### Debye temperature, bulk modulus and Poisson's ratio, crystals that contain silicon

Calculated Debye temperature, bulk modulus and Poisson's ratio for 13 crystals that contain silicon. Method r2SCAN, program GPAW.

| crystal | structure | elastic Debye temperature (K) | bulk modulus (GPa) | Poisson's ratio |
|---|---|---|---|---|
| WSi2 | I4/mmm | 627.54 | 231 | 0.157 |
| Be2SiGeAs4 | I-4 | 450.32 | 81 | 0.201 |
| SiGe | P-3m1 | 474.01 | 85 | 0.204 |
| SiGe | Pmm2 | 473.12 | 85 | 0.205 |
| SiSe2 | I-42d | 233.35 | 25 | 0.218 |
| LiCo2Si | Heusler | 702.16 | 194 | 0.220 |
| Si3Ge5 | Amm2 | 392.47 | 74 | 0.242 |
| LiCoIrSi | F-43m | 503.27 | 218 | 0.263 |
| SrSi2 | P4_132 | 371.14 | 63 | 0.267 |
| MnCo2Si | Heusler | 612.08 | 238 | 0.272 |
| NbSi | Cmmm | 482.33 | 172 | 0.289 |
| Si3Bi4 | P-43m | 180.62 | 42 | 0.292 |
| HfTaSi2 | P4/mmm | 334.61 | 145 | 0.300 |

Crystals with a higher Debye temperature mostly have a higher bulk modulus as well. Counterexample: Debye temperature of Be2SiGeAs4 is higher than that of HfTaSi2 (450.32 K, 334.61 K), yet the bulk modulus of Be2SiGeAs4 is lower (81 GPa, 145 GPa). The Debye temperature of SiGe (P-3m1) (474.01 K) is close to that of NbSi (482.33 K), but their bulk modulus values are 85 GPa and 172 GPa. Mean Debye temperature: 605.84 K for the 3 crystals that contain cobalt, 401.95 K for the others. The highest Debye temperature belongs to LiCo2Si (702.16 K) and the lowest to Si3Bi4 (180.62 K).